Table of density and minimum direct gap for crystals that contain oxygen

The table lists the density and minimum direct gap of 18 crystals that contain oxygen. All values were calculated with MS2 in VASP.

```
crystal            structure  density (g/cm³)  minimum direct gap (eV)
SiO2                  P3_121             2.60                      6.6
CaO                rock salt             3.33                      4.4
NaAlO2                  R-3m             3.64                      5.5
Sc2O3                   R-3c             3.87                      4.7
SiO2                  rutile             4.27                      6.2
CsLuC2O6                C2/c             4.71                      5.2
SrTiO3      cubic perovskite             5.07                      2.6
NaLaTi2O6              I-42m             5.10                      2.5
CaSnO3      cubic perovskite             5.27                      3.2
Sr2NbAlO6              Fm-3m             5.44                      3.1
BaTiO3                  Amm2             6.04                      2.3
BaTiO3                  P4mm             6.04                      2.3
HfSi2SnO8              I-4m2             6.27                      3.5
SnO2                P4_2/mnm             6.88                      1.4
PbSb2O6                P-31m             6.93                      2.6
Ta2ZnO6                 C2/m             7.89                      4.2
LiTa2AgO6                 R3             8.27                      2.5
Hf2TiPb3O9            P4/mmm             9.78                      2.0
```

The minimum direct gap and the density tend to move in opposite directions. A crystal with a larger minimum direct gap usually has a lower density. The trend does not hold for Ta2ZnO6 and NaLaTi2O6. Ta2ZnO6 has a minimum direct gap of 4.2 eV and NaLaTi2O6 one of 2.5 eV. Still, the density of Ta2ZnO6 is higher: 7.89 g/cm³ against 5.10 g/cm³. Of all the crystals, SiO2 (P3_121) has the largest minimum direct gap (6.6 eV). SnO2 has the smallest minimum direct gap (1.4 eV).